# Films that contain palladium: computed work function and density of states near the Fermi level

Listed here are the work function and density of states near the Fermi level of 8 films that contain palladium. All values were obtained from r2SCAN calculations run in the unnamed code. Prior to these calculations, the geometries were relaxed using another method, PBE.

```
crystal	crystal structure	film	work function (eV)	DOS within 0.2 eV of the Fermi level (states/eV per atom)
Mg2Ag15Pd3(100)	–	10 Å, Mg at the surface	3.95	0.350
Ag3Pd(100)	–	10 Å, Pd at the surface	4.44	0.272
InPd2Sb(100)	Pmma	10.5 Å	4.42	0.312
PdPtF6(11-20)	R-3	5.3 Å	8.06	1.116
NiPdSi2(001)	P2_1/m	5.9 Å	4.64	0.509
NiPdSi(10-10)	P-62m	10.7 Å	4.75	0.322
NiPdSiGe(100)	Pmn2_1	6.7 Å	4.58	0.369
PdSe2(111)	Pa-3	11.0 Å	5.61	0.676
```

The lowest density of states near the Fermi level is obtained for Ag3Pd(100) (0.272 states/eV per atom) and the highest density of states near the Fermi level for PdPtF6(11-20) (1.116 states/eV per atom). Density of states near the Fermi level and work function follow each other loosely: the crystals with a higher density of states near the Fermi level are mostly those with a larger work function. Exceptions exist, such as Mg2Ag15Pd3(100) compared with Ag3Pd(100). The density of states near the Fermi level of Mg2Ag15Pd3(100) (0.350 states/eV per atom) is higher than that of Ag3Pd(100) (0.272 states/eV per atom), but its work function (3.95 eV) is smaller than 4.44 eV.